### Point defects in crystals that contain antimony: distance to the site's neighbours and change in volume per atom

For 20 point defects in crystals that contain antimony the calculated distance to the site's neighbours and change in volume per atom are given below. The calculations used PET-OMat-S and were run in UPET 0.3.1.

```json
[
  {"crystal": "SrEuMg4Sb4", "crystal structure": "P2/m", "defect": "25% Ge", "mean distance to neighbours (Å)": 2.756, "change in volume (%)": -3.8},
  {"crystal": "Sb", "crystal structure": "R-3m", "defect": "Fe-doped, cell of 32 atoms", "mean distance to neighbours (Å)": 2.807, "change in volume (%)": -3.4},
  {"crystal": "MnPtSb", "crystal structure": "half-Heusler", "defect": "Ge-doped, cell of 24 atoms", "mean distance to neighbours (Å)": 2.615, "change in volume (%)": -1.5},
  {"crystal": "In4Sb3As", "crystal structure": "P3m1", "defect": "Al-doped, cell of 32 atoms", "mean distance to neighbours (Å)": 2.676, "change in volume (%)": -1.3},
  {"crystal": "Al2Ga2InSb5", "crystal structure": "R3m", "defect": "Se-doped, cell of 30 atoms", "mean distance to neighbours (Å)": 2.732, "change in volume (%)": -0.9},
  {"crystal": "Cu2Sb", "crystal structure": "P4/nmm", "defect": "Ni-doped, −1.5% biaxial strain in the (001) plane, cell of 24 atoms", "mean distance to neighbours (Å)": 2.694, "change in volume (%)": -0.6},
  {"crystal": "Al3InSb3As", "crystal structure": "R3m", "defect": "Hg-doped, cell of 32 atoms", "mean distance to neighbours (Å)": 2.783, "change in volume (%)": -0.5},
  {"crystal": "Mg3SbAs", "crystal structure": "Pm", "defect": "S-doped, cell of 30 atoms", "mean distance to neighbours (Å)": 2.863, "change in volume (%)": -0.4},
  {"crystal": "GaIn4Sb5", "crystal structure": "R3m", "defect": "Cd-doped, cell of 30 atoms", "mean distance to neighbours (Å)": 2.830, "change in volume (%)": -0.4},
  {"crystal": "Ga2InSbAs2", "crystal structure": "Imm2", "defect": "25% Si, −1% biaxial strain in the (001) plane", "mean distance to neighbours (Å)": 2.478, "change in volume (%)": -0.2},
  {"crystal": "AlSb", "crystal structure": "Cmc2_1", "defect": "Si-doped, +1.2% biaxial strain in the (11-20) plane, cell of 32 atoms", "mean distance to neighbours (Å)": 2.668, "change in volume (%)": -0.2},
  {"crystal": "Ti4AlSbC2", "crystal structure": "P-6m2", "defect": "Ga-doped, cell of 32 atoms", "mean distance to neighbours (Å)": 3.030, "change in volume (%)": -0.1},
  {"crystal": "GaIn5SbP5", "crystal structure": "P3m1", "defect": "Si-doped, cell of 48 atoms", "mean distance to neighbours (Å)": 2.394, "change in volume (%)": 0.0},
  {"crystal": "SrMg2Sb2", "crystal structure": "P-3m1", "defect": "Cd-doped, cell of 30 atoms", "mean distance to neighbours (Å)": 2.944, "change in volume (%)": 0.1},
  {"crystal": "BaSb2O6", "crystal structure": "P-31m", "defect": "Hf-doped, cell of 27 atoms", "mean distance to neighbours (Å)": 2.100, "change in volume (%)": 0.6},
  {"crystal": "In5Sb2P3", "crystal structure": "Imm2", "defect": "As-doped, cell of 30 atoms", "mean distance to neighbours (Å)": 2.685, "change in volume (%)": 0.8},
  {"crystal": "CsSbP2O8", "crystal structure": "P-3", "defect": "4.17% N", "mean distance to neighbours (Å)": 1.598, "change in volume (%)": 1.0},
  {"crystal": "Al2SbAs", "crystal structure": "P-4m2", "defect": "Te-doped, cell of 32 atoms", "mean distance to neighbours (Å)": 2.775, "change in volume (%)": 1.5},
  {"crystal": "GaSb", "crystal structure": "I-4m2", "defect": "12.5% Sn", "mean distance to neighbours (Å)": 3.092, "change in volume (%)": 2.9},
  {"crystal": "Li3Sb", "crystal structure": "Fm-3m", "defect": "16.7% Pb", "mean distance to neighbours (Å)": 3.000, "change in volume (%)": 16.6}
]
```

Distance to the site's neighbours and change in volume per atom do not appear to be connected in any clear way here. With distances to the site's neighbours of 2.944 Å and 3.000 Å, Cd-doped SrMg2Sb2 and Li3Sb with 16.7% Pb are close in distance to the site's neighbours, yet the change in volume per atom is 0.1 % for Cd-doped SrMg2Sb2 and 16.6 % for Li3Sb with 16.7% Pb.